Computed maximum atomic spin moment, gap between filled and empty levels and distance to the site's neighbours of point defects in crystals that contain silicon

Listed: 8 point defects in crystals that contain silicon, with their maximum atomic spin moment, gap between filled and empty levels and distance to the site's neighbours from r2SCAN calculations in the unnamed code.

| crystal | crystal structure | defect | max. spin moment of an atom (μB) | gap between filled and empty levels (eV) | mean distance to neighbours (Å) |
|---|---|---|---|---|---|
| SiO2 | P4_12_12 | 12.5% Fe | 3.084 | 1.1 | 1.7649 |
| Si2N2O | Cmc2_1 | 25% Sb | 0.324 | 0.7 | 2.4661 |
| Si4GeSnC4 | I-4 | Ga-doped, cell of 40 atoms | 0.112 | 0.0 | 2.2862 |
| Mg2SiSnO6 | R3 | In-doped, cell of 40 atoms | 0.073 | 0.0 | 2.1300 |
| Y2Si2O7 | C2/m | Ti-doped, cell of 44 atoms | 0.734 | 1.1 | 2.0975 |
| MgSiO3 | C2/c | 25% Sb | 0.198 | 0.5 | 2.0016 |
| Si3N4 | P31c | Ag-doped, cell of 56 atoms | 0.266 | 0.4 | 2.0483 |
| SiSn6O8 | F-43m | Bi-doped, cell of 30 atoms | 0.127 | 0.0 | 2.1692 |

Mean gap between filled and empty levels: 0.0 eV for the 3 crystals that contain tin, 0.8 eV for the rest. The maximum atomic spin moment tends to be larger where the gap between filled and empty levels is larger. Counterexample: MgSiO3 with 25% Sb and Ag-doped Si3N4. Gap between filled and empty levels: 0.5 eV and 0.4 eV. Maximum atomic spin moment: 0.198 μB and 0.266 μB. So MgSiO3 with 25% Sb has the larger gap between filled and empty levels and yet the smaller maximum atomic spin moment.